# Point defects in crystals that contain oxygen: computed maximum atomic spin moment and maximum gap near the Fermi level

We calculate the maximum atomic spin moment and maximum gap near the Fermi level of 11 point defects in crystals that contain oxygen with revTPSS, using VASP, and collect the results in the table below. The structures come from a prior relaxation with PBEsol.

```
crystal	crystal structure	defect	max. spin moment of an atom (μB)	max. gap near the Fermi level (eV)
ZrHfO4	P-4m2	12.5% Ta, +1.2% biaxial strain in the (001) plane	0.54	3.75
TaAlO4	P2/c	Mo-doped, cell of 24 atoms	0.79	2.08
SrAs2O6	P-31m	Si-doped, cell of 27 atoms	0.11	3.74
Na2CO3	C2/m	25% B	0.25	4.00
TiO2	C2	N-doped, cell of 24 atoms	0.54	1.96
MgZn2O3	Cmc2_1	16.7% N	0.46	1.00
LiCoO2	R-3m	Pb-doped, cell of 28 atoms	0.17	0.94
SrAl2B2O7	R32	B vacancy, cell of 35 atoms	0.77	3.58
BaTi2PbO6	Pmm2	16.7% N	0.55	0.60
YClO	P4/nmm	Se-doped, −1.5% biaxial strain in the (001) plane, cell of 24 atoms	0.43	3.75
Zn2SiSnO6	P2_1/c	Ga-doped, cell of 40 atoms	0.07	2.10
```

- Comparing the maximum atomic spin moment with the maximum gap near the Fermi level, we see no consistent pattern.
- ZrHfO4 with 12.5% Ta and BaTi2PbO6 with 16.7% N have nearly the same maximum atomic spin moment (0.54 μB and 0.55 μB), but clearly different values of the maximum gap near the Fermi level (3.75 eV and 0.60 eV).
- The maximum gap near the Fermi level spans from 0.60 eV for BaTi2PbO6 with 16.7% N to 4.00 eV for Na2CO3 with 25% B.